**Calculated band gap and effective electron mass of crystals of four elements**

This table covers 17 crystals of four elements. The band gap and effective electron mass shown for each were computed with PW91, and the runs were done in GPAW 26.7.0. The structures used here come from an earlier relaxation with PBEsol.

```
crystal       structure  band gap (eV)  electron mass (mₑ)
Ca2Mg2OF6          Pmmn            4.8                0.52
Mg4SiSnO8          C2/m            3.1                0.34
Li2NbAsO6            R3            3.0                1.16
Si2GeSnO8          Pmmm            2.2                0.31
Sr2ZrTiO6        P4/mmm            1.9                0.67
HfTi2SiO8          Pmm2            1.7                0.81
Mg3PbTe2Se2          Cm            1.7                0.26
Al2CdTe2Se2          C2            1.6                0.19
HfTiSe2S2            C2            1.3                1.31
Ca4SbAsSe          P3m1            1.2                0.82
In2CuAgCl8          P-4            1.1                0.74
Nb4Co4SnPb3       P-43m            1.0                1.37
NaLiGa2Te4        P-42c            0.9                0.35
Sr3CaZn2N4         Amm2            0.9                0.35
Cd3PbTe2Se2          Cm            0.8                0.23
Cs3Rb3Au2Ge8       Pmm2            0.8                0.55
Hg3PbTe2Se2          Cm            0.3                0.14
```

Across the table, the band gap does not follow the effective electron mass in any obvious way. The 5 crystals that contain tellurium have a mean effective electron mass of 0.23 mₑ, and the others one of 0.75 mₑ. Keep in mind that PW91 usually gives band gaps below the measured ones.